Calculated surface energy and mean nearest-neighbour distance for films with (010) faces that contain carbon

This memo covers 8 films with (010) faces that contain carbon. For each one the table gives the surface energy and mean nearest-neighbour distance, calculated with PET-MAD-S 1.6 in UPET 0.3.1.

| crystal | crystal structure | film | surface energy (J/m²) | mean nearest-neighbour distance (Å) |
|---|---|---|---|---|
| Si4Ge3C(010) | Cm | 9.2 Å | 1.038 | 2.1265 |
| Si3Ge5C2(010) | Cm | 5.5 Å | 1.048 | 2.0722 |
| Ta2VC3(010) | Immm | 8.7 Å | 1.542 | 2.0935 |
| Ti3CN2(010) | Cmmm | 12.7 Å | 1.638 | 2.0751 |
| Zr2HfCN2(010) | Imm2 | 6.9 Å | 1.671 | 2.2445 |
| TaNbVC3(010) | Imm2 | 4.4 Å | 1.770 | 2.1217 |
| Si3GeSnC3(010) | Cm | 10.3 Å | 1.940 | 1.9551 |
| ZrHf2WC4(010) | C2/m | 8.0 Å | 3.339 | 2.1577 |

Surface energy and mean nearest-neighbour distance do not appear to be related in any obvious way here. No crystal in the table exceeds Zr2HfCN2(010) in mean nearest-neighbour distance (2.2445 Å), and none falls below Si3GeSnC3(010) (1.9551 Å).